## Ionisation energy and band gap of films with (100) faces

For 8 films with (100) faces, we calculated the ionisation energy and band gap with HSE06+D3(BJ), using VASP, and collect the results here. Prior to these calculations, each structure was relaxed using PBEsol.

\begin{tabular}{lrrrr}
\hline
crystal & crystal structure & film & ionisation energy (eV) & band gap (eV) \\
\hline
KZnBi(100) & P4/nmm & 4.7 Å & 3.009 & 0.5 \\
KCdSb(100) & P4/nmm & 11.9 Å & 3.657 & 0.8 \\
Al5As4P(100) & Imm2 & 6.0 Å & 5.849 & 0.9 \\
Al4GaSb5(100) & Imm2 & 8.7 Å & 5.222 & 1.3 \\
In3SbP2(100) & I-4m2 & 8.6 Å & 5.080 & 1.4 \\
GaInSeS(100) & Pmn2\_1 & 7.7 Å & 6.193 & 1.9 \\
ZnCd4Se2S3(100) & Imm2 & 4.1 Å & 6.520 & 3.1 \\
Ga2O3(100) & – & 12 Å, Ga at the surface & 8.269 & 4.0 \\
\hline
\end{tabular}

The largest band gap in the table belongs to Ga2O3(100) (4.0 eV), the smallest to KZnBi(100) (0.5 eV). On the whole, entries whose band gap is larger also show a higher ionisation energy. Despite a band gap of 1.4 eV, larger than the 0.9 eV of Al5As4P(100), In3SbP2(100) has an ionisation energy of 5.080 eV, which is lower than the 5.849 eV of Al5As4P(100).